# Crystals of three elements: formation energy, basal-plane lattice thermal conductivity at 300 K and density

The table that follows gathers 10 crystals of three elements together with their formation energy, basal-plane lattice thermal conductivity at 300 K and density. The values are not measured but calculated, with PET-OMat-S as implemented in UPET 0.3.1. The column of mean atomic masses stands apart from the others: its values follow from the composition alone.

| crystal | mean atomic mass (u) | formation energy (eV/atom) | basal-plane lattice thermal conductivity at 300 K (W/(m K)) | density (g/cm³) |
|---|---|---|---|---|
| ScGaN2 (P-4m2) | 35.7 | -1.01 | 55.18 | 4.5 |
| ScInN2 (R3m) | 46.9 | -0.81 | 72.63 | 5.1 |
| MgIn2Se4 (I-42m) | 81.4 | -0.75 | 5.53 | 4.6 |
| Al2TeSe4 (I4/m) | 71.1 | -0.62 | 3.86 | 4.1 |
| Al7As6P (R3m) | 47.8 | -0.50 | 52.10 | 3.4 |
| AlIn2P3 (I-4m2) | 58.3 | -0.35 | 32.91 | 4.0 |
| AlBP2 (R3m) | 24.9 | -0.23 | 56.41 | 2.6 |
| Al4Sb3P (R3m) | 63.0 | -0.21 | 20.22 | 3.8 |
| Al2In3Sb5 (R3m) | 100.7 | -0.11 | 10.26 | 4.9 |
| In3BiP2 (I-4m2) | 102.6 | -0.09 | 4.61 | 5.6 |

By and large, mean atomic mass and basal-plane lattice thermal conductivity at 300 K run against each other in this table. A counterexample: Al2In3Sb5 (mean atomic mass 100.7 u, basal-plane lattice thermal conductivity at 300 K 10.26 W/(m K)) and Al2TeSe4 (mean atomic mass 71.1 u, basal-plane lattice thermal conductivity at 300 K 3.86 W/(m K)). The mean atomic mass of Al2In3Sb5 is higher, yet its basal-plane lattice thermal conductivity at 300 K is higher.